**Calculated lattice parameter a and density of crystals of space group P3m1 that contain nitrogen**

For 11 crystals of space group P3m1 that contain nitrogen, the table shows the lattice parameter a and density. These were obtained from PBE+D3(BJ) calculations in the unnamed code. The mean atomic mass depends only on the formula, not on the calculations.

| crystal | mean atomic mass (u) | a (Å) | density (g/cm³) |
|---|---|---|---|
| HfPbN2 | 103.4 | 3.49 | 8.9 |
| Ga2PN | 46.1 | 3.40 | 5.2 |
| TiPbN2 | 70.8 | 3.33 | 6.9 |
| Al2PN | 24.7 | 3.29 | 3.0 |
| Ga2In2AsN3 | 60.8 | 3.24 | 6.2 |
| ZrHfTiN3 | 59.9 | 3.14 | 9.1 |
| Al2AsN | 35.7 | 3.04 | 4.2 |
| SiGeN2 | 32.2 | 2.94 | 4.1 |
| B5Sb3N8 | 33.2 | 2.75 | 4.7 |
| In3B5N8 | 31.9 | 2.65 | 4.6 |
| InB5N6 | 21.1 | 2.55 | 3.3 |

- The lattice parameter a is largest for HfPbN2, with 3.49 Å. It is smallest for InB5N6, with 2.55 Å.
- Crystals with a higher mean atomic mass mostly have a larger lattice parameter a as well. There are exceptions.
- The tendency fails for Al2AsN and Al2PN. Of the two, Al2AsN has the higher mean atomic mass, with 35.7 u against 24.7 u. But the lattice parameter a of Al2AsN is smaller: 3.04 Å against 3.29 Å.